**Crystals of two elements: transverse speed of sound, longitudinal speed of sound and formation energy**

The table lists the transverse speed of sound, longitudinal speed of sound and formation energy of 16 crystals of two elements. All values were calculated with WC in SIESTA 5.4.2.

\begin{tabular}{lrrr}
\hline
crystal & transverse speed of sound (km/s) & longitudinal speed of sound (km/s) & formation energy (eV/atom) \\
\hline
Fe3Au (Cu3Au type) & 2.16 & 4.737 & 0.17 \\
Cu5Ag3 (I4/mmm) & 2.26 & 4.652 & 0.13 \\
GeSn (zinc blende) & 2.36 & 4.125 & 0.02 \\
SiGe (zinc blende) & 3.87 & 6.424 & 0.02 \\
PdPt3 (Cu3Au type) & 1.83 & 4.271 & -0.02 \\
NaGe2 (CdI2 type) & 2.03 & 3.699 & -0.05 \\
Ti3Cu (Pm-3n) & 3.19 & 6.066 & -0.07 \\
InSb (zinc blende) & 1.92 & 3.578 & -0.08 \\
HgTe (zinc blende) & 1.42 & 2.983 & -0.16 \\
TiZn3 (Cu3Au type) & 2.81 & 5.262 & -0.20 \\
SiC (zinc blende) & 7.71 & 12.158 & -0.27 \\
LiPd (CsCl type) & 2.11 & 4.147 & -0.39 \\
SrSi2 (CdI2 type) & 3.17 & 5.492 & -0.48 \\
CuO (P4\_2/mmc) & 1.70 & 5.602 & -0.59 \\
CdO (zinc blende) & 1.57 & 4.516 & -1.06 \\
SnO2 (rutile) & 3.38 & 6.491 & -1.70 \\
\hline
\end{tabular}

Among these crystals, the transverse speed of sound is highest for SiC (7.71 km/s). It is lowest for HgTe (1.42 km/s). The table shows a tendency. The longitudinal speed of sound mostly grows with the transverse speed of sound.

Compare GeSn with CuO. The transverse speed of sound is higher for GeSn (2.36 km/s against 1.70 km/s). The longitudinal speed of sound is lower for GeSn (4.125 km/s against 5.602 km/s). This runs against the tendency. Of the crystals in the table, 3 contain silicon. For these, the transverse speed of sound averages 4.92 km/s. For the rest, it averages 2.21 km/s.